**Calculated Young's modulus and elastic constant C44 of crystals of space group P3m1**

We calculated the Young's modulus and elastic constant C44 of 12 crystals of space group P3m1 with PET-OMat-S, using UPET, and collect the results in the table below. The mean atomic mass is included for reference and is fixed by the formula, independent of the calculations.

```
crystal      mean atomic mass (u)  Young's modulus (GPa)  C44 (GPa)
Ta2ReMoP4                      96                 302.29        170
ZrNb3Mo2C3                     66                 212.82         56
Co5Ni2Pt3                     100                 177.13         30
Si4GeSn                        51                 111.61         41
In2Ni2Au                      109                  88.74         30
Ga6Sb3As2P                     80                  78.62         29
Zn3TeS2                        65                  69.43         22
VGaGeC                         51                  67.55         27
InAuPdSb                      135                  48.57         28
ZnCd2Hg3Te6                   138                  38.22         13
Cu8Se3S5                       57                  34.23         12
K3NaHg8                       145                  14.96          5
```

- Among the crystals considered, Ta2ReMoP4 has the highest elastic constant C44 (170 GPa), whereas K3NaHg8 has the lowest elastic constant C44 (5 GPa).
- A higher Young's modulus is, for most of the crystals, accompanied by a higher elastic constant C44.
- This trend is not without exceptions. Zn3TeS2 has a higher Young's modulus than InAuPdSb (69.43 GPa against 48.57 GPa), yet its elastic constant C44 is lower (22 GPa against 28 GPa).